What follows is a table of mean nearest-neighbour distance, formation energy and minimum direct gap for 8 crystals that contain magnesium, computed with PBE+D3(BJ) in Quantum ESPRESSO 7.5. I should add that the mean atomic mass was not calculated in the runs. You get it from the formula alone.

```
crystal    structure  mean atomic mass (u)  mean nearest-neighbour distance (Å)  formation energy (eV/atom)  minimum direct gap (eV)
MgZnH4O4        C2/m                 15.77                                 1.21                       -1.47                    3.377
Na2MgF4       I4/mmm                 20.90                                 2.02                       -3.09                    6.032
K2MgF4        I4/mmm                 25.50                                 2.18                       -3.20                    6.779
Mg6SeS5         P3m1                 32.09                                 2.44                       -1.46                    2.840
MgIn2SiO6      P-6m2                 37.80                                 1.91                       -1.98                    0.730
MgZnCl4         C2/m                 38.58                                 2.48                       -1.62                    4.533
Rb2MgF4       I4/mmm                 38.75                                 2.26                       -3.17                    6.566
Mg3As2         P-3m1                 44.55                                 2.65                       -0.62                    1.072
```

Mg3As2 has the largest mean nearest-neighbour distance in the table, at 2.65 Å. The smallest mean nearest-neighbour distance belongs to MgZnH4O4, at 1.21 Å. As a rough guide, the crystals whose mean atomic mass is higher are mostly also the ones whose mean nearest-neighbour distance is larger. An example that does not fit is MgIn2SiO6, whose mean atomic mass of 37.80 u is higher than the 25.50 u of K2MgF4, while its mean nearest-neighbour distance, at 1.91 Å, is smaller than the 2.18 Å of K2MgF4. Take Na2MgF4 2.02 Å, K2MgF4 2.18 Å, Rb2MgF4 2.26 Å. Only one element is replaced each time, by the next one down the same group, and the mean nearest-neighbour distance goes up at each step.